Calculated minimum direct gap and formation energy of crystals that contain sulfur

We look at the minimum direct gap and formation energy of 12 crystals that contain sulfur. The numbers are calculated, not measured. The method is PBE+D3(BJ), and the program is SIESTA.

```
crystal       structure  minimum direct gap (eV)  formation energy (eV/atom)
Mg3Zn2S5           Immm                     1.47                      −1.351
Na2S3            Cmc2_1                     1.27                      −0.887
ZnS         zinc blende                     2.37                      −0.870
GaSBr              Pmmn                     1.49                      −0.851
LiAgGeS3           P2_1                     1.66                      −0.647
SbSI             P2_1/m                     1.48                      −0.578
Zn10TeSe8S           Cm                     1.11                      −0.574
SnSeS                Cm                     0.69                      −0.472
Bi2TeSeS            R3m                     0.22                      −0.421
GeSnSe3S             Cm                     0.43                      −0.317
MgCdS10            C2/m                     0.73                      −0.234
MgZnS10            C2/m                     0.82                      −0.225
```

The largest minimum direct gap in the table is that of ZnS. The smallest is that of Bi2TeSeS. The minimum direct gap and the formation energy tend to move in opposite directions. A larger minimum direct gap mostly comes with a lower formation energy.

An exception appears with LiAgGeS3 and Mg3Zn2S5. Of the two, LiAgGeS3 has the larger minimum direct gap: 1.66 eV versus 1.47 eV. Its formation energy, however, is higher: −0.647 eV/atom versus −1.351 eV/atom. Mg3Zn2S5 and GaSBr are a useful pair. They share nearly the same minimum direct gap (1.47 eV and 1.49 eV). Yet their formation energy is clearly different (−1.351 eV/atom and −0.851 eV/atom). The mean minimum direct gap is 0.61 eV for the 4 crystals that contain selenium. It is 1.41 eV for the others.